Table of maximum atomic spin moments for crystals that contain palladium

I calculated the maximum atomic spin moments of 14 crystals that contain palladium with r2SCAN in Quantum ESPRESSO, and the table below lists the results. The geometries come from an earlier relaxation with PBE. I did not calculate the mean atomic mass. It comes from the chemical formula alone.

| crystal | max. spin moment of an atom (μB) | mean atomic mass (u) |
|---|---|---|
| MnCoPd (P3m1) | 3.90 | 73.4 |
| Ni3Pd (Cmmm) | 0.86 | 70.6 |
| MnFePd2 (P4/mmm) | 4.15 | 80.9 |
| FeCo2Pd (P4mm) | 3.28 | 70.0 |
| Mn2CoPd (P4/mmm) | 3.80 | 68.8 |
| Ni9PdPt2 (P4/mmm) | 0.88 | 85.4 |
| MnFe3Pd2Pt2 (P4mm) | 4.13 | 103.2 |
| MnFeNiPd (Pmmm) | 3.96 | 69.0 |
| FeCoNiPd (Pmmm) | 3.34 | 70.0 |
| Fe3NiPdPt (Pmm2) | 3.36 | 88.0 |
| CoNiPdRu (Pmmm) | 2.25 | 81.3 |
| NiPd (WC type) | 0.92 | 82.6 |
| CoNi2Pd (P4/mmm) | 2.17 | 70.7 |
| NiPd (P4/mmm) | 0.92 | 82.6 |

The mean atomic mass and the maximum atomic spin moment appear unrelated here. MnFePd2 has the largest maximum atomic spin moment in the table, 4.15 μB, and Ni3Pd the smallest, 0.86 μB.